**On the density of states near the Fermi level and Fermi velocity of crystals of four elements**

We consider here 13 crystals of four elements, whose density of states near the Fermi level and Fermi velocity were computed with revPBE in SIESTA 5.4.2 and are listed in the table that follows. The geometries used here are those obtained from an earlier relaxation with PBE. The mean atomic mass is not a result of the calculations but follows directly from the chemical formula.

| crystal | structure | DOS within 0.2 eV of the Fermi level (states/eV per atom) | mean atomic mass (u) | mean Fermi velocity (×10⁵ m/s) |
|---|---|---|---|---|
| VSnBC | P3m1 | 0.56 | 48.1 | 2.5 |
| TiVSnC | P3m1 | 0.88 | 57.4 | 1.9 |
| AlFeNiRu | F-43m | 0.75 | 60.6 | 2.5 |
| VGaSnC | P3m1 | 0.56 | 62.8 | 2.9 |
| ZnGeSbP | Pmm2 | 0.17 | 72.7 | 3.7 |
| VInSnC | P3m1 | 0.77 | 74.1 | 3.0 |
| HfMoCN | R3m | 0.40 | 75.1 | 5.1 |
| YNbZnCo | Amm2 | 0.79 | 76.5 | 2.7 |
| ZrTaSiC | R3m | 0.63 | 78.1 | 4.1 |
| YNbZnPd | Pm | 1.00 | 88.4 | 1.8 |
| NiPtSiGe | P4mm | 0.29 | 88.6 | 5.9 |
| VTlSnC | P3m1 | 0.62 | 96.5 | 2.5 |
| YNbZnPt | Pm | 0.90 | 110.6 | 2.5 |

Of the crystals in the table, YNbZnPd has the highest density of states near the Fermi level, at 1.00 states/eV per atom, and ZnGeSbP the lowest, at 0.17 states/eV per atom. A higher Fermi velocity tends to go with a lower density of states near the Fermi level in this table. Compare VInSnC with VSnBC: the Fermi velocity is higher for VInSnC (3.0 ×10⁵ m/s, against 2.5 ×10⁵ m/s), whereas the density of states near the Fermi level is higher (0.77 states/eV per atom, against 0.56 states/eV per atom).